## Results for point defects in crystals that contain aluminium: density of states near the Fermi level and distance to the site's neighbours

The table lists density of states near the Fermi level and distance to the site's neighbours for 9 point defects in crystals that contain aluminium, calculated with r2SCAN in the unnamed code.

```
crystal,crystal structure,defect,DOS within 0.4 eV of the Fermi level (states/eV per atom),mean distance to neighbours (Å)
Sr2AlMoO6,Fm-3m,"Ta-doped, cell of 40 atoms",0.20,1.9807
Ti3AlC,Pm-3m,"Nb-doped, cell of 40 atoms",0.66,2.1567
Ta6AlSiC4,P-6m2,"O-doped, cell of 48 atoms",0.33,2.3128
Al2Pt,antifluorite,6.25% Zn,0.36,2.5966
Ti2AlN,P6_3/mmc,2.78% Pb,0.42,2.6614
Al3Cu,C2/m,3.33% Ga,0.33,2.7819
TiAl2,I4_1/amd,"V-doped, cell of 24 atoms",0.46,2.7948
TaAl3,I4/mmm,"Zr-doped, cell of 36 atoms",0.18,2.8459
HfAl3,I4/mmm,"Ta-doped, cell of 40 atoms",0.27,2.8513
```

From these data, no systematic connection between density of states near the Fermi level and distance to the site's neighbours can be stated. Distance to the site's neighbours ranges from 1.9807 Å for Ta-doped Sr2AlMoO6 to 2.8513 Å for Ta-doped HfAl3.